**Band gap on the k-point mesh, formation energy and maximum atomic spin moment of crystals of four elements**

For 10 crystals of four elements, the band gap on the k-point mesh, formation energy and maximum atomic spin moment below were calculated with PBE+U in VASP 6.6.1. Gaps under 0.1 eV are given as zero. Some of these crystals exist only on paper, and calculations of this kind cannot show whether all of them can be made.

```json
[
  {"crystal": "Li3MnNi3O8", "structure": "C2/m", "gap on the k-point mesh (eV)": 0.00, "formation energy (eV/atom)": -1.60, "max. spin moment of an atom (μB)": 3.1},
  {"crystal": "BaMn4Co3O12", "structure": "Im-3", "gap on the k-point mesh (eV)": 0.00, "formation energy (eV/atom)": -1.79, "max. spin moment of an atom (μB)": 3.8},
  {"crystal": "LiTi2Cr6O13", "structure": "R-3", "gap on the k-point mesh (eV)": 0.00, "formation energy (eV/atom)": -2.54, "max. spin moment of an atom (μB)": 3.1},
  {"crystal": "Rb3Cr2O2F7", "structure": "C2/c", "gap on the k-point mesh (eV)": 1.12, "formation energy (eV/atom)": -2.71, "max. spin moment of an atom (μB)": 2.2},
  {"crystal": "Na2ZnCoF7", "structure": "Ima2", "gap on the k-point mesh (eV)": 1.32, "formation energy (eV/atom)": -2.64, "max. spin moment of an atom (μB)": 3.3},
  {"crystal": "Mg3MnCo3O8", "structure": "R-3m", "gap on the k-point mesh (eV)": 1.77, "formation energy (eV/atom)": -2.14, "max. spin moment of an atom (μB)": 3.1},
  {"crystal": "BaCr6Cd2O12", "structure": "P-6", "gap on the k-point mesh (eV)": 1.81, "formation energy (eV/atom)": -2.21, "max. spin moment of an atom (μB)": 3.0},
  {"crystal": "Na2VGeO5", "structure": "P4/nmm", "gap on the k-point mesh (eV)": 2.17, "formation energy (eV/atom)": -2.28, "max. spin moment of an atom (μB)": 1.0},
  {"crystal": "LiVTl2F6", "structure": "C2/c", "gap on the k-point mesh (eV)": 2.46, "formation energy (eV/atom)": -2.77, "max. spin moment of an atom (μB)": 1.9},
  {"crystal": "VCd2PO7", "structure": "P2_1", "gap on the k-point mesh (eV)": 2.92, "formation energy (eV/atom)": -2.23, "max. spin moment of an atom (μB)": 0.0}
]
```

The band gap on the k-point mesh tends to be smaller where the maximum atomic spin moment is larger. One exception: Na2ZnCoF7 has a larger maximum atomic spin moment than Li3MnNi3O8 (3.3 μB against 3.1 μB), while its band gap on the k-point mesh is larger (1.32 eV against 0.00 eV). Averaged over the 3 crystals that contain vanadium, the maximum atomic spin moment is 1.0 μB. The remaining crystals average 3.1 μB. BaMn4Co3O12 has the largest maximum atomic spin moment in the table (3.8 μB), and VCd2PO7 has the smallest (0.0 μB).